Calculated values of band gaps follow for 8 crystals that contain aluminium. Method: LDA (VWN). Program: FLEUR. The input structures had already been relaxed using rev-vdW-DF2. The calculations do not give the mean atomic mass. The formula fixes it.

\begin{tabular}{lrr}
\hline
crystal & mean atomic mass (u) & band gap (eV) \\
\hline
Al4Se3 (R-3m) & 49 & 0.00 \\
AlAuTeSe (P4/nmm) & 108 & 0.00 \\
AlGe2SbTe5 (P3m1) & 104 & 0.00 \\
AlBSb2 (Pmma) & 70 & 0.00 \\
AlP (P6\_3/mmc) & 29 & 0.57 \\
AlB3P2N2 (P-6m2) & 19 & 0.59 \\
CrAlCl2O2 (Pmm2) & 30 & 0.78 \\
AlBN2 (P-6m2) & 16 & 2.27 \\
\hline
\end{tabular}

Grouped by whether they contain boron: mean band gap is 0.95 eV for the 3 that do and 0.27 eV for those that do not. Sorting by band gap roughly reverses the order by mean atomic mass. A larger band gap mostly means a lower mean atomic mass. Compare CrAlCl2O2 and AlP. Band gap: 0.78 eV and 0.57 eV. Mean atomic mass: 30 u and 29 u. So CrAlCl2O2 has the larger band gap but the higher mean atomic mass.